### The longitudinal speed of sound, Young's modulus, mean nearest-neighbour distance and bulk modulus of crystals that contain selenium

Listed below are 8 crystals that contain selenium together with their longitudinal speed of sound, Young's modulus, mean nearest-neighbour distance and bulk modulus, as calculated with MACE-MPA-0 using MACE.

| crystal | structure | longitudinal speed of sound (km/s) | Young's modulus (GPa) | mean nearest-neighbour distance (Å) | bulk modulus (GPa) |
|---|---|---|---|---|---|
| ScTlTeSe | R3m | 3.1 | 50.67 | 2.951 | 34 |
| Mg4Zn3HgTe6Se2 | Cm | 3.6 | 41.19 | 2.653 | 39 |
| Rh3IrSb4Se4 | R3 | 4.8 | 163.52 | 2.584 | 121 |
| Hg5Se2S3 | R3m | 2.9 | 36.70 | 2.623 | 44 |
| CaSeO4 | Cmcm | 5.2 | 68.74 | 1.791 | 57 |
| InPbSe2 | P4/mmm | 3.2 | 48.22 | 3.039 | 46 |
| BeSe | zinc blende | 6.0 | 118.93 | 2.260 | 86 |
| Zn2Hg2SeS3 | P3m1 | 3.7 | 53.23 | 2.471 | 54 |

Crystals with a higher Young's modulus tend to have a higher longitudinal speed of sound as well. The comparison of ScTlTeSe with Mg4Zn3HgTe6Se2 departs from the trend: the Young's modulus is 50.67 GPa for ScTlTeSe and 41.19 GPa for Mg4Zn3HgTe6Se2, but the longitudinal speed of sound is 3.1 km/s and 3.6 km/s, so ScTlTeSe has the lower value. With 6.0 km/s, the longitudinal speed of sound of BeSe is the highest in the table. That of Hg5Se2S3, 2.9 km/s, is the lowest. A mean longitudinal speed of sound of 3.4 km/s is found for the 3 crystals that contain mercury, compared with 4.5 km/s for the rest.